### Crystals of space group I4/mmm that contain fluorine compared by volume per atom and density

The table lists volume per atom and density for 9 crystals of space group I4/mmm that contain fluorine, calculated at the PBEsol level with GPAW 26.7.0. Mean atomic masses are taken from the formulas rather than computed.

| crystal | volume per atom (Å³) | density (g/cm³) | mean atomic mass (u) |
|---|---|---|---|
| K2NiF4 | 14.831 | 3.4 | 30.41 |
| K2CoF4 | 15.049 | 3.4 | 30.45 |
| K2CuF4 | 15.089 | 3.4 | 31.10 |
| Rb3CrF6 | 19.133 | 3.7 | 42.24 |
| K2CdCl2F2 | 25.384 | 2.8 | 42.79 |
| Rb3YF6 | 23.322 | 3.3 | 45.93 |
| Cs2CaF4 | 21.015 | 4.3 | 54.56 |
| ZnCd2Br4F2 | 29.101 | 4.1 | 71.98 |
| Cs2HgF4 | 22.113 | 5.8 | 77.49 |

The volume per atom ranges from 14.831 Å³ for K2NiF4 to 29.101 Å³ for ZnCd2Br4F2. Where the mean atomic mass is higher, the volume per atom is usually larger too. The trend does not hold for Cs2CaF4 and K2CdCl2F2: with a higher mean atomic mass (54.56 u against 42.79 u), Cs2CaF4 has a smaller volume per atom (21.015 Å³ against 25.384 Å³). The mean atomic mass barely separates Rb3CrF6 (42.24 u) from K2CdCl2F2 (42.79 u), whereas the volume per atom does: 19.133 Å³ against 25.384 Å³.